Here are 7 crystals that contain copper with their elastic constant C11, mean nearest-neighbour distance, Young's modulus and bulk modulus. The values come from MACE-MPA-0 calculations run in MACE 0.3.16.

| crystal | structure | C11 (GPa) | mean nearest-neighbour distance (Å) | Young's modulus (GPa) | bulk modulus (GPa) |
|---|---|---|---|---|---|
| Li6CuCl8 | Fm-3m | 37.95 | 2.52 | 30 | 31.8 |
| Cu4Te2SeS | P3m1 | 66.83 | 2.39 | 33 | 55.5 |
| CuAuSnBi | P3m1 | 88.85 | 2.73 | 49 | 69.0 |
| Sc2CuAgO4 | P-6m2 | 192.64 | 2.02 | 100 | 123.9 |
| Zr3Al3Cu2Rh | P-62m | 172.06 | 2.63 | 138 | 113.0 |
| Co2Cu | CdI2 type | 323.93 | 2.46 | 225 | 176.4 |
| Al2CuRu | P4/mmm | 289.63 | 2.58 | 227 | 160.9 |

The order by bulk modulus and the order by elastic constant C11 match completely here. The elastic constant C11 runs from 37.95 GPa for Li6CuCl8 up to 323.93 GPa for Co2Cu.